Results for crystals of space group I4/mmm that contain oxygen: volume per atom, bulk modulus and maximum zone-centre phonon frequency without LO shift

Listed below are 20 crystals of space group I4/mmm that contain oxygen with their volume per atom, bulk modulus and maximum zone-centre phonon frequency without LO shift. All values were calculated with MACE-MPA-0 in MACE 0.3.16.

| crystal | volume per atom (Å³) | bulk modulus (GPa) | max. phonon at Γ, no LO shift (cm⁻¹) |
|---|---|---|---|
| Sr4TaNbAl2O12 | 12.49 | 159.56 | 937.87 |
| TiTa2RuPb4O12 | 13.32 | 168.94 | 800.17 |
| YAgPt2O4 | 13.52 | 170.81 | 631.70 |
| La2CoO4 | 13.76 | 132.37 | 542.39 |
| SrO2 | 14.76 | 82.82 | 876.28 |
| Sr2WO4 | 14.85 | 120.15 | 574.96 |
| Sc2SeO2 | 14.90 | 85.12 | 532.99 |
| Ba3Ga2O6 | 16.08 | 95.28 | 556.34 |
| Sc2TeO2 | 16.32 | 83.18 | 529.21 |
| Na5Au3O4 | 16.58 | 52.81 | 542.11 |
| Ba3Sc2O6 | 17.31 | 94.24 | 613.33 |
| BaO2 | 17.41 | 83.83 | 921.20 |
| Bi2SeO2 | 19.06 | 88.29 | 417.44 |
| La2PO2 | 20.16 | 95.00 | 459.92 |
| Cd5Se4O | 21.98 | 55.24 | 468.56 |
| Ca8Sb4H2O | 24.40 | 44.19 | 1041.76 |
| Rb2Li2Br2O | 25.33 | 16.97 | 403.60 |
| La2YO2 | 28.50 | 33.02 | 382.47 |
| Sr8Sb4H2O | 29.05 | 37.97 | 926.52 |
| Cs2Rb2Br2O | 41.50 | 13.12 | 244.19 |

The bulk modulus and the volume per atom broadly run in opposite directions: the crystals with a higher bulk modulus mostly have a smaller volume per atom. An exception is seen with La2PO2 and SrO2: La2PO2 has the higher bulk modulus (95.00 GPa against 82.82 GPa), yet its volume per atom (20.16 Å³) is larger than that of SrO2 (14.76 Å³). Another case of this kind is given by Bi2SeO2 and Sc2TeO2. The bulk modulus of Bi2SeO2 is higher, at 88.29 GPa against 83.18 GPa, but the volume per atom of Bi2SeO2 is larger, with 19.06 Å³ compared with 16.32 Å³ for Sc2TeO2. The bulk modulus ranges from 13.12 GPa for Cs2Rb2Br2O to 170.81 GPa for YAgPt2O4.